# A look at volume per atom and formation energy in crystals that contain gallium

Here 11 crystals that contain gallium are set side by side by their volume per atom and formation energy. Every value was computed with PBE using VASP 6.6.1.

<table>
<tr><th>crystal</th><th>volume per atom (Å³)</th><th>formation energy (eV/atom)</th></tr>
<tr><td>TmGa4Ni (Cmcm)</td><td>16.98</td><td>−0.508</td></tr>
<tr><td>AlGa (CsCl type)</td><td>17.86</td><td>0.078</td></tr>
<tr><td>Nb2GaAsS4 (P-3m1)</td><td>19.83</td><td>−0.748</td></tr>
<tr><td>AlGa4Sb4P (Cm)</td><td>28.03</td><td>−0.184</td></tr>
<tr><td>GaInCuAgO4 (P3m1)</td><td>13.40</td><td>−1.148</td></tr>
<tr><td>AlGaIn2O4 (P-3m1)</td><td>12.67</td><td>−1.771</td></tr>
<tr><td>AlGa4As5 (Cm)</td><td>23.67</td><td>−0.375</td></tr>
<tr><td>TmV6GaGe5 (P-6m2)</td><td>15.59</td><td>−0.406</td></tr>
<tr><td>YGa8Ni4 (I4/mmm)</td><td>14.67</td><td>−0.428</td></tr>
<tr><td>Nd4ErGaNi2 (I4/mcm)</td><td>25.13</td><td>−0.331</td></tr>
<tr><td>GaBSb2 (P3m1)</td><td>23.82</td><td>0.297</td></tr>
</table>

At one end of the range stands AlGa4Sb4P, whose volume per atom of 28.03 Å³ is the largest here. At the other end is AlGaIn2O4, with 12.67 Å³. Broadly speaking, a higher formation energy goes hand in hand with a larger volume per atom in this table. Not every crystal follows suit. Although TmV6GaGe5 exceeds Nb2GaAsS4 in formation energy, with −0.406 eV/atom against −0.748 eV/atom, its volume per atom of 15.59 Å³ is smaller than that of Nb2GaAsS4, which is 19.83 Å³.

Because PBE usually overestimates volumes slightly, the densities it gives are slightly lower than measured.